**Table of mean nearest-neighbour distance, effective electron mass and band gap for crystals of two elements**

The mean nearest-neighbour distance, effective electron mass and band gap below were calculated for 18 crystals of two elements with r2SCAN, using GPAW.

| crystal | structure | mean nearest-neighbour distance (Å) | electron mass (mₑ) | band gap (eV) |
|---|---|---|---|---|
| AlF3 | ReO3 type | 1.81 | 0.56 | 8.54 |
| SiO2 | P6_3/mmc | 1.61 | 0.60 | 6.09 |
| SiO2 | Fd-3m | 1.61 | 0.60 | 6.05 |
| NaCl | rock salt | 2.80 | 0.41 | 6.00 |
| InF3 | ReO3 type | 2.07 | 0.43 | 4.88 |
| TiO2 | Fd-3m | 1.81 | 0.96 | 3.80 |
| BeS | zinc blende | 2.11 | 0.36 | 3.60 |
| Li2S | Pn-3m | 2.27 | 0.42 | 3.36 |
| Rb2Te | antifluorite | 3.70 | 0.32 | 2.29 |
| Rb2Se | antifluorite | 3.48 | 0.33 | 2.21 |
| CaTe | rock salt | 3.19 | 0.37 | 1.98 |
| InS | Pnnm | 2.52 | 0.37 | 1.78 |
| PbS | P6_3/mmc | 2.88 | 0.30 | 1.68 |
| Mg3P2 | P-3m1 | 2.58 | 0.34 | 1.65 |
| InBr3 | R-3c | 2.71 | 0.33 | 1.55 |
| InCl | rock salt | 3.18 | 0.30 | 1.53 |
| InF | rock salt | 2.74 | 0.19 | 1.07 |
| RuP2 | Pnnm | 2.28 | 0.69 | 0.61 |

At 0.96 mₑ, the effective electron mass of TiO2 is the largest in the table. At 0.19 mₑ, that of InF is the smallest. Crystals with a larger effective electron mass mostly have a smaller mean nearest-neighbour distance. One exception is Rb2Se compared with InF: a larger effective electron mass (0.33 mₑ against 0.19 mₑ), but a larger mean nearest-neighbour distance (3.48 Å against 2.74 Å). Of the crystals, 3 contain oxygen. Their mean effective electron mass is 0.72 mₑ, against 0.38 mₑ for the others.